The table lists maximum atomic spin moment and degree of spin polarisation near the Fermi level for 11 crystals that contain ruthenium, calculated with LDA in FLEUR. The geometries come from an earlier relaxation with PBE. The mean atomic mass is derived from the formula alone.

```json
[
  {"crystal": "AlFeNiRu (F-43m)", "mean atomic mass (u)": 61, "max. spin moment of an atom (μB)": 2.815, "degree of spin polarisation (%)": 58.91},
  {"crystal": "FeRu (Cmmm)", "mean atomic mass (u)": 78, "max. spin moment of an atom (μB)": 2.517, "degree of spin polarisation (%)": 4.02},
  {"crystal": "AlInCo4Ru2 (R-3m)", "mean atomic mass (u)": 72, "max. spin moment of an atom (μB)": 1.427, "degree of spin polarisation (%)": 36.17},
  {"crystal": "Co2CuRu (Cm)", "mean atomic mass (u)": 71, "max. spin moment of an atom (μB)": 1.424, "degree of spin polarisation (%)": 22.76},
  {"crystal": "FeRu (R-3m)", "mean atomic mass (u)": 78, "max. spin moment of an atom (μB)": 1.395, "degree of spin polarisation (%)": 6.67},
  {"crystal": "AlCoRu (I4mm)", "mean atomic mass (u)": 62, "max. spin moment of an atom (μB)": 1.276, "degree of spin polarisation (%)": 4.26},
  {"crystal": "Sr2RuSnO6 (C2/m)", "mean atomic mass (u)": 49, "max. spin moment of an atom (μB)": 1.216, "degree of spin polarisation (%)": 95.08},
  {"crystal": "Sr2HfRuO6 (C2/m)", "mean atomic mass (u)": 55, "max. spin moment of an atom (μB)": 1.204, "degree of spin polarisation (%)": 75.26},
  {"crystal": "Cu6PdRuN2 (P4/mmm)", "mean atomic mass (u)": 62, "max. spin moment of an atom (μB)": 1.136, "degree of spin polarisation (%)": 53.07},
  {"crystal": "Co2Ru (C2/m)", "mean atomic mass (u)": 73, "max. spin moment of an atom (μB)": 1.127, "degree of spin polarisation (%)": 9.74},
  {"crystal": "CaRuO3 (cubic perovskite)", "mean atomic mass (u)": 38, "max. spin moment of an atom (μB)": 0.714, "degree of spin polarisation (%)": 14.99}
]
```

A higher mean atomic mass tends to go with a lower degree of spin polarisation near the Fermi level. AlFeNiRu and CaRuO3 break the pattern. The mean atomic mass of AlFeNiRu is higher (61 u against 38 u), but its degree of spin polarisation near the Fermi level is higher (58.91 % against 14.99 %). Degree of spin polarisation near the Fermi level ranges from 4.02 % for FeRu (Cmmm) to 95.08 % for Sr2RuSnO6. The 3 crystals that contain oxygen have a mean degree of spin polarisation near the Fermi level of 61.78 %. The others average 24.45 %.